# Calculated effective hole mass and density of crystals that contain germanium

We calculated the effective hole mass and density of 11 crystals that contain germanium with PBEsol, using GPAW, and list them in the following table. Mean atomic masses follow directly from the formulas and are not calculation results.

```
crystal	mean atomic mass (u)	hole mass (mₑ)	density (g/cm³)
Cs2GeSe3 (C2/m)	96	1.4	4.3
CsGeI2F (Pm)	96	0.2	4.4
Si4Ge5Sn (I-4)	59	0.1	4.4
GeC7 (Cm)	20	0.6	4.6
MgGeSb2 (I-42d)	85	0.1	4.6
MgAg2GeSe4 (I-4)	79	0.2	5.2
SiGeO4 (Pmn2_1)	27	1.2	5.2
TiGe3O8 (Immm)	33	1.5	5.6
Ge3CO8 (Cmmm)	30	1.5	5.6
BaGeO3 (P6_3/mmc)	52	2.3	6.1
Zn3CdSi2Ge2O12 (P1)	35	2.3	6.4
```

Zn3CdSi2Ge2O12 has the highest density (6.4 g/cm³) and Cs2GeSe3 the lowest density (4.3 g/cm³). Crystals with a larger effective hole mass tend to have a higher density as well.

Cs2GeSe3 runs against this trend: its effective hole mass is larger than that of MgGeSb2 (1.4 mₑ against 0.1 mₑ), yet its density is lower (4.3 g/cm³ against 4.6 g/cm³). A mean density of 5.8 g/cm³ holds for the 5 crystals that contain oxygen, compared with 4.6 g/cm³ for the remaining ones.